## Calculated density, formation energy and mean nearest-neighbour distance of crystals of space group Cm

For 17 crystals of space group Cm, density, formation energy and mean nearest-neighbour distance were calculated with PBE+D3(BJ) using VASP 6.6.1. The results are given below. Mean atomic masses are derived from the formulas, not from the calculations.

| crystal | density (g/cm³) | formation energy (eV/atom) | mean atomic mass (u) | mean nearest-neighbour distance (Å) |
|---|---|---|---|---|
| InBiSb4Te9 | 6.866 | -0.16 | 131 | 3.01 |
| Bi4Te5Se | 8.098 | -0.19 | 155 | 2.95 |
| Sb4Se3S3 | 5.448 | -0.30 | 82 | 2.72 |
| Bi4Te3S3 | 7.461 | -0.32 | 131 | 2.93 |
| B2PN | 2.892 | -0.40 | 17 | 1.61 |
| W4Se5S3 | 8.952 | -0.70 | 102 | 2.46 |
| TaMoSe4 | 8.107 | -0.74 | 99 | 2.55 |
| NbWSe3S | 7.684 | -0.78 | 91 | 2.49 |
| W2SeS3 | 8.335 | -0.85 | 90 | 2.43 |
| ZrPdWS6 | 5.727 | -0.87 | 64 | 2.40 |
| Nb4Se5S3 | 5.858 | -0.97 | 72 | 2.51 |
| TaW3S8 | 7.798 | -1.00 | 82 | 2.41 |
| NbW3S8 | 7.128 | -1.00 | 75 | 2.41 |
| Y2C2IBr | 4.996 | -1.17 | 68 | 2.21 |
| MgPbBr2Cl2 | 4.484 | -1.49 | 77 | 2.65 |
| ZrHf2Se3S3 | 6.260 | -1.51 | 87 | 2.58 |
| ZrHf2Se2S4 | 6.010 | -1.57 | 82 | 2.56 |

Where the mean atomic mass is higher, the mean nearest-neighbour distance is usually larger too. Compared with Sb4Se3S3, W4Se5S3 has a higher mean atomic mass (102 u against 82 u) but a smaller mean nearest-neighbour distance (2.46 Å against 2.72 Å), contrary to the tendency. A second exception is NbWSe3S against MgPbBr2Cl2: the mean atomic mass of NbWSe3S is higher (91 u against 77 u), yet its mean nearest-neighbour distance is smaller (2.49 Å against 2.65 Å). The largest mean nearest-neighbour distance in the table belongs to InBiSb4Te9 (3.01 Å), the smallest to B2PN (1.61 Å).